The table below gives calculated volume per atom and density of states near the Fermi level for 8 crystals of space group P-6m2, obtained with r2SCAN+rVV10 as implemented in the unnamed plane-wave code.

```
crystal    volume per atom (Å³)  DOS within 0.2 eV of the Fermi level (states/eV per atom)
ZrWC2                      11.3                                                      0.148
Al2CuAg                    14.7                                                      0.218
NbMoS4                     18.8                                                      0.425
Pd4SiGe                    14.3                                                      0.436
Pt2SeS                     17.5                                                      0.513
ZrWSi2                     17.2                                                      0.738
ZrWGe2                     18.4                                                      0.843
Cr3Co3Ir2                  11.4                                                      1.004
```

NbMoS4 has the largest volume per atom of all entries, at 18.8 Å³. At the other end is ZrWC2, with 11.3 Å³. Across these entries, density of states near the Fermi level does not follow volume per atom in any obvious way.